Minimum direct gap and formation energy of crystals that contain hafnium

What follows are calculated minimum direct gap and formation energy for 9 crystals that contain hafnium. I did the calculations in GPAW at the PBE level. I added the mean atomic mass for comparison, but it comes straight from the formula rather than from the calculations. I should add that these calculations say nothing about whether every one of these crystals can be made. Some are known only on paper.

| crystal | mean atomic mass (u) | minimum direct gap (eV) | formation energy (eV/atom) |
|---|---|---|---|
| HfZnP2 (R3m) | 76 | 1.526 | −0.417 |
| HfPtSe2S2 (Imm2) | 99 | 0.529 | −0.828 |
| Zr3HfSe8 (Pmm2) | 90 | 0.466 | −1.075 |
| HfTi2Ge3O9 (P4/mmm) | 42 | 1.508 | −1.985 |
| Sr2HfPbO6 (Pmm2) | 66 | 1.233 | −2.444 |
| HfAl2PbO6 (R32) | 54 | 3.111 | −2.474 |
| ZrHfSi2O8 (C222) | 38 | 3.615 | −2.822 |
| HfTi3O8 (P3m1) | 38 | 3.428 | −3.041 |
| Ba3Zr2HfO9 (Cmmm) | 61 | 3.476 | −3.295 |

I see a general trend: a higher formation energy usually comes with a smaller minimum direct gap. Compare HfZnP2 with Zr3HfSe8. The formation energy of HfZnP2 is −0.417 eV/atom, that of Zr3HfSe8 −1.075 eV/atom, but the minimum direct gap of HfZnP2, 1.526 eV, is larger than that of Zr3HfSe8, 0.466 eV. Sr2HfPbO6 and HfAl2PbO6 have nearly the same formation energy (−2.444 eV/atom and −2.474 eV/atom), but their minimum direct gaps differ clearly: 1.233 eV and 3.111 eV. The spread in formation energy is set by HfZnP2, at −0.417 eV/atom, and Ba3Zr2HfO9, at −3.295 eV/atom.